Here are calculated values for 13 crystals of space group P4/mmm, covering density and mean nearest-neighbour distance, obtained with PBE using Quantum ESPRESSO. The mean atomic mass does not depend on the calculations at all, as it is fixed by the formula.

```
crystal     density (g/cm³)  mean atomic mass (u)  mean nearest-neighbour distance (Å)
B2PN                    3.4                    17                                 2.00
LiZr2AlO6               3.9                    31                                 2.18
CoNi3Si8                4.8                    38                                 2.33
CoRuSi4                 5.4                    45                                 2.34
BaSrTi2S6               3.8                    51                                 2.59
Zn2AlCu3                7.4                    58                                 2.56
Ba2TaRuO6               8.0                    65                                 2.17
CsHf2InO6               8.1                    70                                 2.22
Fe2Co2NiPt             11.0                    81                                 2.46
Sr2TeSe                 4.6                    95                                 3.26
La2ZnRh                 7.4                   112                                 3.16
Pb2SbCl                 7.3                   143                                 3.13
ZnInPt6                17.7                   169                                 2.79
```

- Sr2TeSe has the largest mean nearest-neighbour distance in the table at 3.26 Å, while B2PN has the smallest at 2.00 Å.
- As a rough rule in this table, the mean nearest-neighbour distance is larger for crystals whose mean atomic mass is higher, although not every pair follows it.
- This does not hold for Ba2TaRuO6 and CoNi3Si8: the mean atomic mass of Ba2TaRuO6 is higher (65 u compared with 38 u), but its mean nearest-neighbour distance is smaller, 2.17 Å against 2.33 Å.
- CsHf2InO6 and BaSrTi2S6 also go against the trend: CsHf2InO6 has the higher mean atomic mass (70 u against 51 u), yet its mean nearest-neighbour distance is smaller, at 2.22 Å compared with 2.59 Å for BaSrTi2S6.

PBE usually gives volumes slightly larger than measured, and so densities that are slightly too low.